Quantum ESPRESSO calculations at the PBE level gave the gap between filled and empty levels and distance to the site's neighbours of 8 point defects in crystals that contain oxygen shown in the table.

\begin{tabular}{lrrrr}
\hline
crystal & crystal structure & defect & gap between filled and empty levels (eV) & mean distance to neighbours (Å) \\
\hline
Ca2WMoO8 & I-4 & Zn-doped, cell of 24 atoms & 3.2 & 2.485 \\
ScBO3 & R-3c & 16.7\% N & 0.7 & 1.445 \\
La2O3 & P-3m1 & N-doped, cell of 30 atoms & 0.4 & 2.779 \\
Sc2Si2O7 & C2/m & Ga-doped, cell of 33 atoms & 0.3 & 1.841 \\
HfO2 & P4\_2/nmc & 12.5\% F, −3\% biaxial strain in the (001) plane & 0.0 & 2.285 \\
ZrTiPb2O6 & P4mm & 8.33\% Cl & 0.0 & 2.564 \\
Ba2ScTaO6 & Amm2 & 8.33\% P & 0.0 & 2.442 \\
Cu2O & Pn-3m & Cl-doped, cell of 24 atoms & 0.0 & 2.218 \\
\hline
\end{tabular}

For Zn-doped Ca2WMoO8 and Ba2ScTaO6 with 8.33% P, the distance to the site's neighbours is nearly the same (2.485 Å, 2.442 Å), whereas the gap between filled and empty levels is 3.2 eV for Zn-doped Ca2WMoO8 and 0.0 eV for Ba2ScTaO6 with 8.33% P. No clear relation between the distance to the site's neighbours and the gap between filled and empty levels can be seen in this table.